The band gap and mean nearest-neighbour distance of sheets that contain scandium

The table below listed the band gap and mean nearest-neighbour distance of 12 sheets that contain scandium, all calculated with PBE in the unnamed plane-wave code.

| crystal | band gap (eV) | mean nearest-neighbour distance (Å) |
|---|---|---|
| Sc2SnTe4 | 0.637 | 2.9709 |
| Sc3BiTe4Se2 | 0.747 | 2.8391 |
| Sc2Te3 | 0.603 | 2.8884 |
| Sc4Te4SeS | 0.381 | 2.7166 |
| ScSnBiSe4 | 0.936 | 2.8401 |
| ScBiTe3 | 1.341 | 2.9819 |
| Sc4TeSeS4 | 0.639 | 2.5435 |
| Sc2Sb2Te3SeS2 | 0.734 | 2.7123 |
| Sc4SeS5 | 1.286 | 2.4981 |
| ScGeSbTe4 | 0.170 | 2.9076 |
| Sc4Te5Se | 0.391 | 2.8118 |
| ScSbTe2Se | 0.981 | 2.7822 |

In this table, the band gap and the mean nearest-neighbour distance showed no clear relation to each other. For the 3 entries that contain bismuth, the mean band gap came to 1.008 eV, whereas the other entries gave 0.647 eV.